**A table of films with (100) faces that contain silicon with their surface energy and mean nearest-neighbour distance**

Each row is one of 10 films with (100) faces that contain silicon. The surface energy and mean nearest-neighbour distance come from calculations with MACE-MPA-0. The program was MACE 0.3.16.

| crystal | crystal structure | film | surface energy (J/m²) | mean nearest-neighbour distance (Å) |
|---|---|---|---|---|
| Si2GeC(100) | Pmn2_1 | 5.0 Å | 0.99 | 2.00 |
| HfSiO(100) | P4/nmm | 4.9 Å | 1.27 | 2.18 |
| Co2NiSi6(100) | I4/mmm | 3.8 Å | 1.51 | 2.30 |
| HfSiTe(100) | P4/nmm | 7.3 Å | 1.36 | 2.66 |
| NbW2Si6(100) | C2/m | 11.9 Å | 2.33 | 2.52 |
| CoPdSi2(100) | P2_1 | 9.3 Å | 1.11 | 2.37 |
| SiGeO4(100) | P-42_1m | 6.5 Å | 0.96 | 1.78 |
| NdRh2Si2(100) | I4/mmm | 4.1 Å | 1.54 | 2.49 |
| CoNiSi4(100) | P4/nmm | 3.8 Å | 1.45 | 2.30 |
| TiWSi2(100) | Imm2 | 9.3 Å | 2.13 | 2.53 |

Compare the surface energy with the mean nearest-neighbour distance. In most cases the crystal whose surface energy is higher also has the larger mean nearest-neighbour distance. NdRh2Si2(100) and HfSiTe(100) break the pattern. With 1.54 J/m² against 1.36 J/m², NdRh2Si2(100) has the higher surface energy. Its mean nearest-neighbour distance of 2.49 Å is smaller than the 2.66 Å of HfSiTe(100). Of all the crystals here, NbW2Si6(100) has the highest surface energy: 2.33 J/m². At the other end sits SiGeO4(100), with 0.96 J/m².